Single layers: maximum atomic spin moment and band gap

The table lists 14 single layers. For each, it gives the maximum atomic spin moment and band gap. All values were calculated with HSE06 in VASP. A separate method was used for the structures. They were relaxed with rev-vdW-DF2 first.

| crystal | max. spin moment of an atom (μB) | band gap (eV) |
|---|---|---|
| Ni2SbPS6 | 1.163 | 0.000 |
| HfVSe4 | 1.663 | 0.000 |
| VBr3 | 1.942 | 2.500 |
| CrPCl | 2.888 | 1.813 |
| CrPI | 2.996 | 0.000 |
| HfCrTe2S2 | 3.050 | 0.000 |
| CrPS4 | 3.051 | 2.196 |
| NbCrSe4 | 3.056 | 0.000 |
| CrPt3Se8 | 3.120 | 0.000 |
| CrPSe4 | 3.148 | 1.162 |
| CrTe2 | 3.200 | 0.000 |
| NbCrTe4 | 3.230 | 0.000 |
| Cr2TeSe2 | 3.351 | 0.527 |
| MnZnBr4 | 4.542 | 3.729 |

Among these crystals, MnZnBr4 has the largest maximum atomic spin moment. Ni2SbPS6 has the smallest one. Sort the crystals by band gap. The maximum atomic spin moment then shows no clear order. 10 of the crystals contain chromium. Their mean maximum atomic spin moment is 3.109 μB. For the others it is 2.328 μB.